# Formation energy, Young's modulus, mean nearest-neighbour distance and Poisson's ratio for a set of crystals of four elements

The table covers 12 crystals of four elements. Their formation energy, Young's modulus, mean nearest-neighbour distance and Poisson's ratio were not measured but calculated, using PET-OMAD-S as implemented in UPET 0.3.1.

| crystal | formation energy (eV/atom) | Young's modulus (GPa) | mean nearest-neighbour distance (Å) | Poisson's ratio |
|---|---|---|---|---|
| MgAl2GeN4 (I-4) | -1.054 | 250.0 | 1.9089 | 0.2631 |
| ScAlInN3 (Cm) | -1.052 | 148.1 | 1.9997 | 0.3336 |
| Si4Ge4SnC (Cm) | 0.167 | 114.7 | 2.2258 | 0.2703 |
| Li2Ga2SeS3 (Cm) | -0.865 | 44.8 | 2.2746 | 0.3172 |
| Ti3VSi2Ge2 (Pm) | -0.655 | 207.0 | 2.4867 | 0.2618 |
| Ga5InSb2As4 (Pm) | -0.200 | 75.0 | 2.5021 | 0.2700 |
| Zn2Sn2Sb3P (C2) | -0.046 | 59.4 | 2.5037 | 0.3017 |
| Mg3Sb2As2P2 (P-42m) | -0.094 | 16.1 | 2.6552 | 0.4457 |
| AlGaAg2Te4 (I-4) | -0.246 | 44.7 | 2.6632 | 0.3401 |
| Cu3Au4PdSn4 (C2/m) | -0.182 | 75.5 | 2.6745 | 0.3833 |
| Mg2HgTe2Se (I-4m2) | -0.700 | 29.4 | 2.6977 | 0.3750 |
| ScNbGe2Te8 (Cm) | -0.395 | 43.6 | 2.7353 | 0.2522 |

Where the Young's modulus was higher, the mean nearest-neighbour distance was mostly smaller. Not every pair followed it. Cu3Au4PdSn4 had a higher Young's modulus than Li2Ga2SeS3 (75.5 GPa against 44.8 GPa), but a mean nearest-neighbour distance of 2.6745 Å, which was larger than the 2.2746 Å of Li2Ga2SeS3. Averaged over the 4 crystals that contain germanium, the Young's modulus was 153.8 GPa. For the remaining crystals the mean was 61.6 GPa.